For 6 films that contain zinc, the minimum direct gap, ionisation energy and electron affinity were calculated with SCAN, using VASP, and are given below. Structural relaxation had been done beforehand with r2SCAN.

| crystal | crystal structure | film | minimum direct gap (eV) | ionisation energy (eV) | electron affinity (eV) |
|---|---|---|---|---|---|
| ZnCdO2(11-20) | R3m | 6.9 Å | 1.1 | 5.864 | 4.7 |
| ZnSnAs2(110) | I-42d | 8.3 Å | 0.9 | 5.056 | 4.5 |
| ZnHgTeSe(11-20) | P3m1 | 6.5 Å | 1.5 | 5.714 | 4.2 |
| ZnPbSeS(10-10) | P6_3mc | 10.2 Å | 1.5 | 5.445 | 4.1 |
| ZnS(10-10) | wurtzite | 13.1 Å | 2.7 | 6.237 | 3.5 |
| MgZnO2(001) | I4_1/amd | 10.6 Å | 3.4 | 4.638 | 2.7 |

Of the crystals in the table, ZnCdO2(11-20) had the largest electron affinity, at 4.7 eV, and MgZnO2(001) the smallest, at 2.7 eV. Crystals with a larger minimum direct gap mostly had a smaller electron affinity. ZnCdO2(11-20) and ZnSnAs2(110) went against this. With a minimum direct gap of 1.1 eV, ZnCdO2(11-20) exceeded ZnSnAs2(110), at 0.9 eV, yet the electron affinity of ZnCdO2(11-20) was 4.7 eV and thus larger than the 4.5 eV of ZnSnAs2(110).